# Table of minimum direct gap, mean nearest-neighbour distance and density for crystals of space group P-3m1

Using CP2K 2026.2 with PBE, I obtained the minimum direct gap, mean nearest-neighbour distance and density of 9 crystals of space group P-3m1, listed in the table below. The mean atomic mass follows from the formula alone and is not a result of the calculations.

| crystal | minimum direct gap (eV) | mean atomic mass (u) | mean nearest-neighbour distance (Å) | density (g/cm³) |
|---|---|---|---|---|
| TiGeO4 | 2.734 | 30.7 | 1.77 | 2.20 |
| Rb2ZrF6 | 6.830 | 41.8 | 2.24 | 3.72 |
| Cs2HfWCl6 | 0.585 | 84.1 | 2.77 | 4.75 |
| Mg2PbSe3 | 1.165 | 82.1 | 2.86 | 5.59 |
| Ba3ZrTi2O9 | 2.173 | 49.5 | 2.19 | 5.93 |
| AlGa2N3 | 2.263 | 34.7 | 2.10 | 6.14 |
| BaSr2Hf3O9 | 3.915 | 66.1 | 2.24 | 7.68 |
| Lu3C2I | 0.418 | 112.6 | 2.55 | 9.60 |
| Lu2InN3 | 1.710 | 84.5 | 2.37 | 10.43 |

Crystals with a higher mean atomic mass tend to have a larger mean nearest-neighbour distance as well, although the trend is not without exceptions. For Lu3C2I and Mg2PbSe3, the trend is reversed: Lu3C2I has the higher mean atomic mass of the two (112.6 u and 82.1 u), but the mean nearest-neighbour distance of Lu3C2I (2.55 Å) is smaller than that of Mg2PbSe3 (2.86 Å).